The table below lists the net spin moment per atom, formation energy and mean nearest-neighbour distance of 8 crystals that contain iron. I calculate all values with PBEsol in VASP 6.6.1.

```json
[
  {"crystal": "FeB2", "structure": "P6/mmm", "net moment per atom (μB)": 0.2, "formation energy (eV/atom)": -0.1239, "mean nearest-neighbour distance (Å)": 1.900},
  {"crystal": "La2FeSiO6", "structure": "P4/mmm", "net moment per atom (μB)": 0.3, "formation energy (eV/atom)": -2.8154, "mean nearest-neighbour distance (Å)": 1.974},
  {"crystal": "FePdB2", "structure": "I-4m2", "net moment per atom (μB)": 0.2, "formation energy (eV/atom)": -0.2174, "mean nearest-neighbour distance (Å)": 1.987},
  {"crystal": "MnFeBiSbO6", "structure": "R3", "net moment per atom (μB)": 0.7, "formation energy (eV/atom)": -1.3843, "mean nearest-neighbour distance (Å)": 1.992},
  {"crystal": "La2FeCoO6", "structure": "C2/m", "net moment per atom (μB)": 0.4, "formation energy (eV/atom)": -2.4516, "mean nearest-neighbour distance (Å)": 2.012},
  {"crystal": "La2InFeO6", "structure": "R-3", "net moment per atom (μB)": 0.5, "formation energy (eV/atom)": -2.4890, "mean nearest-neighbour distance (Å)": 2.091},
  {"crystal": "LaFeAsO", "structure": "P4/nmm", "net moment per atom (μB)": 0.0, "formation energy (eV/atom)": -1.8824, "mean nearest-neighbour distance (Å)": 2.325},
  {"crystal": "NdFeS3", "structure": "cubic perovskite", "net moment per atom (μB)": 1.2, "formation energy (eV/atom)": -1.0128, "mean nearest-neighbour distance (Å)": 2.431}
]
```

I see no clear relation between the formation energy and the mean nearest-neighbour distance in this table.